**Substitution energy, distance to the site's neighbours and change in volume per atom for a set of point defects in crystals that contain titanium**

The calculations used PBEsol in VASP and cover 13 point defects in crystals that contain titanium. For each, the table gives the substitution energy, distance to the site's neighbours and change in volume per atom.

| crystal | crystal structure | defect | substitution energy (eV) | mean distance to neighbours (Å) | change in volume (%) |
|---|---|---|---|---|---|
| ZrTi2N3 | I4/mmm | Mo-doped, cell of 30 atoms | 2.71 | 2.17 | -1.689 |
| TiH2 | fluorite | Hf-doped, cell of 48 atoms | 0.11 | 1.98 | 1.465 |
| Zr3TiO8 | I-42m | Hf-doped, cell of 48 atoms | -0.31 | 2.18 | -0.205 |
| Hf2TiN3 | I4/mmm | Nb-doped, cell of 30 atoms | 1.39 | 2.23 | -0.536 |
| HfTiN | Cmmm | Zr-doped, cell of 24 atoms | 0.07 | 2.22 | 0.335 |
| Zr3TiSi4 | Pm | Al-doped, cell of 32 atoms | 0.95 | 2.71 | 0.738 |
| SrLiTiH6 | F-43m | Pt-doped, cell of 36 atoms | -2.69 | 1.64 | -1.447 |
| TiN | rock salt | Sn-doped, cell of 32 atoms | 6.59 | 2.14 | 2.372 |
| HfTiSi2 | R-3m | V-doped, cell of 32 atoms | 0.97 | 2.47 | -0.833 |
| Ti4AlGaC2 | P-6m2 | N-doped, cell of 32 atoms | -2.36 | 2.07 | -0.665 |
| TiTaAl2 | Pmmm | Nb-doped, cell of 32 atoms | -0.16 | 2.84 | 0.008 |
| Ti2CuS4 | spinel | Ga-doped, cell of 28 atoms | 0.01 | 2.27 | 1.147 |
| TiS2 | I4_1/amd | Sc-doped, cell of 24 atoms | -0.17 | 2.53 | 2.275 |

We find no clear link between the substitution energy and the change in volume per atom in this set. Averaged over the 4 crystals that contain nitrogen, the substitution energy is 2.69 eV, against -0.41 eV for the rest.

The defects considered are neutral. Defect energies are given for atoms exchanged with the pure elements.